The table below gives the Drude plasma energy, product of resistivity and mean free path and density of states near the Fermi level of 7 crystals of the WC type. All values were obtained from PBE calculations carried out in FLEUR. The structures were not relaxed in this step but had already been optimised with PBEsol.

```
crystal  Drude plasma energy (eV)  resistivity × mean free path (×10⁻¹⁶ Ω m²)  DOS within 0.2 eV of the Fermi level (states/eV per atom)
ZnPt                          7.7                                        7.45                                                       0.49
CdPd                          6.7                                        9.85                                                       0.40
LiPd                          6.3                                       10.43                                                       0.32
MoP                           5.5                                       11.11                                                       0.38
InAg                          7.5                                       11.30                                                       0.28
AlCu                          6.2                                       12.95                                                       0.25
WC                            3.3                                       25.33                                                       0.14
```

The Drude plasma energy broadly decreases as the product of resistivity and mean free path increases across the table. The comparison of InAg with LiPd runs counter to this trend. Although InAg has the larger product of resistivity and mean free path of the two (11.30 ×10⁻¹⁶ Ω m² against 10.43 ×10⁻¹⁶ Ω m²), its Drude plasma energy is higher (7.5 eV against 6.3 eV).